Computed values of minimum optical phonon frequency, shear modulus and density, crystals of four elements

Listed below are the minimum optical phonon frequency, shear modulus and density of 20 crystals of four elements, as calculated with Stillinger-Weber in LAMMPS 22 Jul 2025.

```json
[
  {"crystal": "ZnCd5SeS5 (P31m)", "min. optical phonon at Γ (cm⁻¹)": 94, "shear modulus (GPa)": 39.6, "density (g/cm³)": 4.91},
  {"crystal": "Zn3CdSeS3 (Pm)", "min. optical phonon at Γ (cm⁻¹)": 85, "shear modulus (GPa)": 34.1, "density (g/cm³)": 4.59},
  {"crystal": "Cd2HgSeS2 (Imm2)", "min. optical phonon at Γ (cm⁻¹)": 77, "shear modulus (GPa)": 32.1, "density (g/cm³)": 6.08},
  {"crystal": "ZnCd4Se3S2 (Imm2)", "min. optical phonon at Γ (cm⁻¹)": 68, "shear modulus (GPa)": 34.8, "density (g/cm³)": 5.32},
  {"crystal": "CdHg3SeS3 (Amm2)", "min. optical phonon at Γ (cm⁻¹)": 58, "shear modulus (GPa)": 26.1, "density (g/cm³)": 7.17},
  {"crystal": "Zn5TeSe3S (Imm2)", "min. optical phonon at Γ (cm⁻¹)": 57, "shear modulus (GPa)": 31.5, "density (g/cm³)": 5.12},
  {"crystal": "ZnCdHgTe3 (Imm2)", "min. optical phonon at Γ (cm⁻¹)": 48, "shear modulus (GPa)": 17.8, "density (g/cm³)": 6.60},
  {"crystal": "CdHg2Te2Se (Imm2)", "min. optical phonon at Γ (cm⁻¹)": 47, "shear modulus (GPa)": 17.9, "density (g/cm³)": 7.39},
  {"crystal": "Zn2Hg2Te3Se (Pm)", "min. optical phonon at Γ (cm⁻¹)": 46, "shear modulus (GPa)": 19.3, "density (g/cm³)": 6.98},
  {"crystal": "Zn4CdSe4S (R3m)", "min. optical phonon at Γ (cm⁻¹)": 44, "shear modulus (GPa)": 30.7, "density (g/cm³)": 5.18},
  {"crystal": "Cd4HgTe4Se (Imm2)", "min. optical phonon at Γ (cm⁻¹)": 43, "shear modulus (GPa)": 19.7, "density (g/cm³)": 6.30},
  {"crystal": "Zn2Hg3Te4Se (Imm2)", "min. optical phonon at Γ (cm⁻¹)": 36, "shear modulus (GPa)": 17.2, "density (g/cm³)": 7.23},
  {"crystal": "Cd2Hg3Te4Se (Imm2)", "min. optical phonon at Γ (cm⁻¹)": 36, "shear modulus (GPa)": 17.0, "density (g/cm³)": 7.21},
  {"crystal": "Zn4CdTe2Se3 (R3m)", "min. optical phonon at Γ (cm⁻¹)": 36, "shear modulus (GPa)": 27.5, "density (g/cm³)": 5.57},
  {"crystal": "Hg5TeSe3S (Imm2)", "min. optical phonon at Γ (cm⁻¹)": 34, "shear modulus (GPa)": 17.8, "density (g/cm³)": 8.15},
  {"crystal": "Zn4Cd4SeS7 (P3m1)", "min. optical phonon at Γ (cm⁻¹)": 32, "shear modulus (GPa)": 38.6, "density (g/cm³)": 4.66},
  {"crystal": "ZnCd4Te4Se (R3m)", "min. optical phonon at Γ (cm⁻¹)": 30, "shear modulus (GPa)": 21.7, "density (g/cm³)": 5.83},
  {"crystal": "Zn6CdHgS8 (P3m1)", "min. optical phonon at Γ (cm⁻¹)": 28, "shear modulus (GPa)": 28.7, "density (g/cm³)": 4.75},
  {"crystal": "Zn3Cd3Te5S (P3m1)", "min. optical phonon at Γ (cm⁻¹)": 26, "shear modulus (GPa)": 21.9, "density (g/cm³)": 5.64},
  {"crystal": "Cd4Hg2Te3Se3 (P3m1)", "min. optical phonon at Γ (cm⁻¹)": 25, "shear modulus (GPa)": 21.3, "density (g/cm³)": 6.62}
]
```

On the whole, a higher shear modulus tends to come with a lower density. This does not hold for ZnCd4Se3S2 and Zn6CdHgS8. The shear modulus of ZnCd4Se3S2 is higher (34.8 GPa against 28.7 GPa), but its density of 5.32 g/cm³ is higher than the 4.75 g/cm³ of Zn6CdHgS8.